**Density and volume per atom calculated for crystals of space group Pmm2 that contain antimony**

PET-OMat-S calculations with UPET 0.3.1 were performed for 10 crystals of space group Pmm2 that contain antimony, and the resulting density and volume per atom are given in the table. The values of the mean atomic mass are derived from the composition alone and are not results of the calculations.

```
crystal	density (g/cm³)	volume per atom (Å³)	mean atomic mass (u)
In2Ni3Pd3Sb2	9.0	17.78	96.8
AlGaIn2Sb3As	5.0	31.52	95.8
Cu3SbSe4	5.6	23.44	78.5
BaMg2PbSb	5.5	30.94	103.0
AlGa3In2Sb6	5.1	32.15	99.7
Ga2In2SbAs2P	5.1	27.35	84.0
InB3Sb4	6.0	21.93	79.3
Be3BiSb	6.0	19.95	71.6
Ga2InAuSb4	6.2	31.51	117.3
Cu3Ag3SnSb	9.0	17.35	94.3
```

The 4 crystals that contain gallium show a mean density of 5.3 g/cm³, compared with 6.8 g/cm³ for the remaining ones. In most cases, the density is lower where the volume per atom is larger. This tendency is not followed by Ga2InAuSb4 and Cu3SbSe4. Although the volume per atom of Ga2InAuSb4 is larger (31.51 Å³ against 23.44 Å³), its density of 6.2 g/cm³ is higher than the 5.6 g/cm³ of Cu3SbSe4. Although more volume per atom is taken up in Ga2InAuSb4 than in Cu3SbSe4, a higher density is obtained for Ga2InAuSb4, because its atoms are heavier on average (117.3 u against 78.5 u).